# Calculated density and maximum zone-centre phonon frequency without LO shift of crystals that contain indium

The table lists the calculated density and maximum zone-centre phonon frequency without LO shift of 9 crystals that contain indium. All values were obtained with PBEsol in CP2K.

| crystal | structure | density (g/cm³) | max. phonon at Γ, no LO shift (cm⁻¹) |
|---|---|---|---|
| In2Ge | antifluorite | 6.329 | 118.41 |
| InNi4Ge3 | Im-3m | 8.731 | 239.36 |
| AlIn3Bi4 | P-43m | 6.705 | 251.21 |
| In2AsP | R3m | 5.113 | 300.69 |
| In3Sb2P | Imm2 | 5.361 | 300.96 |
| GaIn2As2P | Imm2 | 5.163 | 324.19 |
| Al2GaInS6 | P-3m1 | 3.612 | 482.77 |
| In8Te3SO8 | P4/mmm | 7.055 | 579.41 |
| Lu2GaInO6 | P-6m2 | 8.099 | 685.18 |

A systematic dependence of the maximum zone-centre phonon frequency without LO shift on the density cannot be identified from these data. No conclusion about the synthesis of all of these crystals can be drawn from calculations of this type, and some of them have been described only on paper.